### Band gap, electron affinity and ionisation energy, calculated for films with (11-20) faces

Below are 10 films with (11-20) faces with their band gap, electron affinity and ionisation energy. All values were calculated with vdW-DF-cx using SIESTA 5.4.2. Each structure had first been relaxed with PBEsol.

```
crystal,crystal structure,film,band gap (eV),electron affinity (eV),ionisation energy (eV)
InN(11-20),wurtzite,7.1 Å,0.626,4.71,5.339
Ga2PN(11-20),R3m,5.3 Å,0.697,4.39,5.082
Al2AsP(11-20),R3m,7.9 Å,1.225,4.23,5.455
Al2Ga3SbAs4(11-20),R3m,8.2 Å,0.947,3.98,4.929
SnPbSeS(11-20),R3m,6.3 Å,0.373,3.87,4.239
In5SbP4(11-20),R3m,8.5 Å,1.159,3.76,4.920
MgS2(11-20),R-3m,5.9 Å,1.105,3.61,4.718
AlAuTe2(11-20),R3m,4.5 Å,1.991,3.34,5.330
Hf2TiSi3C6(11-20),–,"10 Å, Ti at the surface",0.542,3.31,3.850
Mg3P2(11-20),P-3m1,12.4 Å,1.052,3.11,4.160
```

- Where the ionisation energy is higher, the electron affinity is mostly larger too.
- For AlAuTe2(11-20) and SnPbSeS(11-20) the order is different: AlAuTe2(11-20) has the higher ionisation energy (5.330 eV versus 4.239 eV), while its electron affinity (3.34 eV) is smaller than that of SnPbSeS(11-20) (3.87 eV).
- InN(11-20) and AlAuTe2(11-20) have nearly the same ionisation energy (5.339 eV and 5.330 eV) but clearly different electron affinity: 4.71 eV against 3.34 eV.